Crystals that contain sulfur: calculated transverse speed of sound, formation energy, elastic constant C44 and elastic constant C13

We calculated the transverse speed of sound, formation energy, elastic constant C44 and elastic constant C13 of 9 crystals that contain sulfur at the PBEsol level with the unnamed code. The values are listed in the table below.

\begin{tabular}{lrrrr}
\hline
crystal & transverse speed of sound (km/s) & formation energy (eV/atom) & C44 (GPa) & C13 (GPa) \\
\hline
ZnCuS2 (P-4m2) & 2.289 & -0.4811 & 36.4 & 78.42 \\
MgCd2HgS4 (I-42m) & 1.864 & -0.7246 & 25.6 & 53.77 \\
Zn5TeSeS3 (R3m) & 2.488 & -0.6633 & 24.9 & 39.80 \\
Zn5CdSe2S4 (P3m1) & 2.437 & -0.7301 & 23.7 & 43.57 \\
LaSc2S4I (P4/mmm) & 2.075 & -1.8277 & 6.0 & 34.11 \\
AlAgHg2S4 (I-42m) & 1.728 & -0.4767 & 24.4 & 59.05 \\
VWCS (R3m) & 3.030 & -0.4349 & 69.5 & 181.82 \\
AlGaIn2S6 (P-6m2) & 2.681 & -0.6508 & 40.2 & 48.32 \\
LiAl2AgS4 (I-4) & 2.678 & -1.0346 & 30.8 & 51.06 \\
\hline
\end{tabular}

The formation energy ranges from -1.8277 eV/atom for LaSc2S4I to -0.4349 eV/atom for VWCS. On the whole, the formation energy tends to be higher where the elastic constant C13 is higher. LiAl2AgS4 and Zn5TeSeS3 provide a counterexample. The elastic constant C13 of LiAl2AgS4 is higher (51.06 GPa against 39.80 GPa), but the formation energy of LiAl2AgS4 is lower (-1.0346 eV/atom against -0.6633 eV/atom). A comparison of MgCd2HgS4 with AlGaIn2S6 gives a further counter-example. Despite its higher elastic constant C13 (53.77 GPa, against 48.32 GPa for AlGaIn2S6), MgCd2HgS4 shows a formation energy of -0.7246 eV/atom, which is lower than the value of -0.6508 eV/atom obtained for AlGaIn2S6.